None of the numbers in this table were measured. They are the band gaps of 18 crystals of space group P4/mmm that contain oxygen, computed with HSE06@PBE in GPAW. Before these calculations, each structure was relaxed with another method, PBEsol. Only the mean atomic mass does not come from the calculations, since it is determined by the formula.

```json
[
  {"crystal": "SrZrSnPbO6", "band gap (eV)": 3.63, "mean atomic mass (u)": 60.1},
  {"crystal": "BaZr2SnO6", "band gap (eV)": 4.25, "mean atomic mass (u)": 53.4},
  {"crystal": "RbK2AuO", "band gap (eV)": 1.56, "mean atomic mass (u)": 75.3},
  {"crystal": "Na2TaNbO6", "band gap (eV)": 3.59, "mean atomic mass (u)": 41.6},
  {"crystal": "LaLu2YO6", "band gap (eV)": 3.96, "mean atomic mass (u)": 67.4},
  {"crystal": "K2NbSbO6", "band gap (eV)": 2.20, "mean atomic mass (u)": 38.9},
  {"crystal": "CsNb2SbO7", "band gap (eV)": 3.32, "mean atomic mass (u)": 50.2},
  {"crystal": "RbLiTa2O6", "band gap (eV)": 3.98, "mean atomic mass (u)": 55.0},
  {"crystal": "MgCdO2", "band gap (eV)": 1.83, "mean atomic mass (u)": 42.2},
  {"crystal": "CaZrAl2O6", "band gap (eV)": 3.68, "mean atomic mass (u)": 28.1},
  {"crystal": "SrCaZr2O6", "band gap (eV)": 5.25, "mean atomic mass (u)": 40.6},
  {"crystal": "MgZrAl2O6", "band gap (eV)": 3.87, "mean atomic mass (u)": 26.5},
  {"crystal": "Ba2NbAlO6", "band gap (eV)": 2.37, "mean atomic mass (u)": 49.1},
  {"crystal": "SrZrAl2O6", "band gap (eV)": 3.65, "mean atomic mass (u)": 32.9},
  {"crystal": "Ba2YTaO6", "band gap (eV)": 4.34, "mean atomic mass (u)": 64.1},
  {"crystal": "TaAlPb2O6", "band gap (eV)": 2.93, "mean atomic mass (u)": 71.8},
  {"crystal": "TaInGe2O6", "band gap (eV)": 2.11, "mean atomic mass (u)": 53.7},
  {"crystal": "Rb2TaNbO6", "band gap (eV)": 3.42, "mean atomic mass (u)": 54.1}
]
```

Knowing the mean atomic mass of a crystal here tells us little about its band gap. The 6 crystals that contain zirconium have a mean band gap of 4.05 eV, while the rest average 2.97 eV. Na2TaNbO6 and MgCdO2 are a near match in mean atomic mass (41.6 u and 42.2 u) but not in band gap, which is 3.59 eV for Na2TaNbO6 and 1.83 eV for MgCdO2.